The following table summarises calculated density and volume per atom for 8 crystals that contain hafnium, obtained with PBEsol in VASP. Unlike the other columns, the mean atomic mass does not come from the calculations. It is fixed by the formula of each crystal.

| crystal | structure | mean atomic mass (u) | density (g/cm³) | volume per atom (Å³) |
|---|---|---|---|---|
| Hf3Sn3O2 | P-62m | 115 | 9.90 | 19.36 |
| ZrHf4N5 | Immm | 88 | 12.73 | 11.42 |
| Hf2TaNbN4 | P-6m2 | 86 | 13.14 | 10.85 |
| HfNbP2 | P-6m2 | 83 | 8.30 | 16.67 |
| Ba4HfSnPb2O12 | I4/mmm | 73 | 8.06 | 14.96 |
| Hf2NbVN4 | Cm | 70 | 10.92 | 10.59 |
| ZrHfNbN3 | Imm2 | 67 | 9.99 | 11.21 |
| HfCrN2 | P4/mmm | 65 | 10.46 | 10.26 |

The mean atomic mass and the volume per atom broadly rise together. Where the mean atomic mass is higher, the volume per atom is usually larger too. The trend does not hold for every pair. For ZrHf4N5 the mean atomic mass is 88 u, higher than the 83 u of HfNbP2, but the volume per atom of ZrHf4N5 is 11.42 Å³, which is smaller than the 16.67 Å³ found for HfNbP2. The two ends of the range in volume per atom are marked by Hf3Sn3O2, with 19.36 Å³, and by HfCrN2, with 10.26 Å³.